For 12 crystals of three elements, the density and formation energy were calculated with rev-vdW-DF2, using Quantum ESPRESSO. The results are gathered in the table below. The mean atomic mass in the table is not a result of the calculations. It follows directly from the formula.

| crystal | density (g/cm³) | mean atomic mass (u) | formation energy (eV/atom) |
|---|---|---|---|
| AlB2N3 (Fmm2) | 2.3 | 15.10 | -0.995 |
| NbAlF8 (Amm2) | 3.2 | 27.19 | -3.230 |
| Si3GeC2 (P3m1) | 3.6 | 30.15 | 0.114 |
| CdSiF6 (P4/mmm) | 3.0 | 31.81 | -2.383 |
| BSbN2 (Cmm2) | 5.2 | 40.15 | 0.273 |
| P4IN (P3m1) | 3.6 | 44.13 | 0.276 |
| TiMo3S8 (P-6m2) | 4.5 | 49.35 | -1.100 |
| CaPbF4 (P4/nmm) | 5.7 | 53.88 | -3.053 |
| BSbAs2 (P3m1) | 5.1 | 70.60 | 0.374 |
| GaInSe2 (P4/ncc) | 5.5 | 85.62 | -0.532 |
| W3SeS5 (Cm) | 7.9 | 87.87 | -0.896 |
| SiPb2C (P-6m2) | 6.8 | 113.62 | 2.063 |

The density ranges from 2.3 g/cm³ for AlB2N3 to 7.9 g/cm³ for W3SeS5. Crystals with a higher density tend to have a higher mean atomic mass as well.

BSbN2 and TiMo3S8 are one example that goes against this tendency. BSbN2 has the higher density (5.2 g/cm³ against 4.5 g/cm³), but its mean atomic mass is lower: 40.15 u against 49.35 u. Why is TiMo3S8 the less dense crystal when its atoms are heavier? Density equals the mean atomic mass divided by the volume per atom, and in TiMo3S8 each atom has more room: 18.2 Å³ compared with 12.9 Å³ for BSbN2. That accounts for it.